Calculated ionisation energy and band gap of films with (110) faces

This table shows the ionisation energy and band gap of 15 films with (110) faces. None of the values is measured: all were calculated in VASP 6.6.1 with HSE06+D3(BJ). Before these calculations, the structures had been relaxed with another method, PBEsol.

```
crystal,crystal structure,film,ionisation energy (eV),band gap (eV)
SrTe(110),rock salt,18.7 Å,4.635,2.2
ZnS(110),zinc blende,3.8 Å,6.759,4.0
SiC(110),zinc blende,"9.2 Å, H-capped",5.745,3.0
AlSb(110),zinc blende,10.9 Å,5.275,1.1
GaCuSe2(110),I-42d,7.9 Å,5.833,2.2
LiCl(110),rock salt,10.7 Å,7.690,6.4
Zn5S3O2(110),–,"10 Å, O at the surface",6.180,2.5
InSb(110),zinc blende,11.5 Å,4.883,1.2
CdGeAs2(110),I-42d,6.3 Å,5.477,0.9
SnC(110),zinc blende,"3.6 Å, H-capped",5.527,4.0
BAs(110),–,"14 Å, As at the surface",5.504,1.0
LiAsSe2(110),C2/m,16.3 Å,5.320,0.5
InAs(110),zinc blende,12.9 Å,5.236,1.2
Zn5Se2S3(110),–,"10 Å, Se at the surface",6.315,3.3
CuI(110),zinc blende,6.3 Å,5.748,2.0
```

Among the crystals in the table, LiCl(110) has the largest band gap (6.4 eV), and LiAsSe2(110) has the smallest band gap (0.5 eV). If we compare the band gap with the ionisation energy, we see a general tendency for a larger band gap to come with a higher ionisation energy. The tendency is not without exceptions. Compare SrTe(110) with BAs(110): the band gap of SrTe(110), 2.2 eV, is larger than the 1.0 eV of BAs(110), and yet the ionisation energy of SrTe(110), 4.635 eV, is lower than that of BAs(110), 5.504 eV. A further exception is InSb(110) compared with CdGeAs2(110): its band gap is larger (1.2 eV against 0.9 eV), yet its ionisation energy is lower (4.883 eV against 5.477 eV).